**Calculated gap between filled and empty levels and substitution energy for point defects in crystals that contain lithium**

Here we look at 11 point defects in crystals that contain lithium. For each one the table gives gap between filled and empty levels and substitution energy, calculated with PBE using VASP.

| crystal | crystal structure | defect | gap between filled and empty levels (eV) | substitution energy (eV) |
|---|---|---|---|---|
| LiSi2N3 | Cmc2_1 | Sb-doped, cell of 36 atoms | 0.35 | 6.5 |
| NaLiCl2O8 | Amm2 | S-doped, cell of 24 atoms | 0.00 | -5.0 |
| Li4Br3Cl | Pm-3m | S-doped, cell of 32 atoms | 0.54 | 2.7 |
| NaLi7O4 | P-43m | Cd-doped, cell of 48 atoms | 0.13 | 3.2 |
| LiRhO2 | Fd-3m | Co-doped, cell of 32 atoms | 0.00 | 4.3 |
| LiC | Immm | Al-doped, −1.5% biaxial strain in the (100) plane, cell of 32 atoms | 0.00 | 3.4 |
| Li2HfWO6 | R3 | Na-doped, cell of 40 atoms | 2.94 | 0.8 |
| LiTaO3 | R3c | Hg-doped, cell of 40 atoms | 0.23 | 6.0 |
| NaLiNb2O6 | R3 | Hf-doped, cell of 40 atoms | 0.00 | 0.4 |
| LiBr | I4/mmm | Se-doped, +2% biaxial strain in the (001) plane, cell of 32 atoms | 0.27 | 2.7 |
| Ba2NaLiH6 | Fm-3m | Pb-doped, cell of 40 atoms | 0.00 | 3.4 |

The gap between filled and empty levels and the substitution energy show no clear relation in this table. These defect energies are for neutral defects. The atoms that are added or removed are exchanged with the pure elements.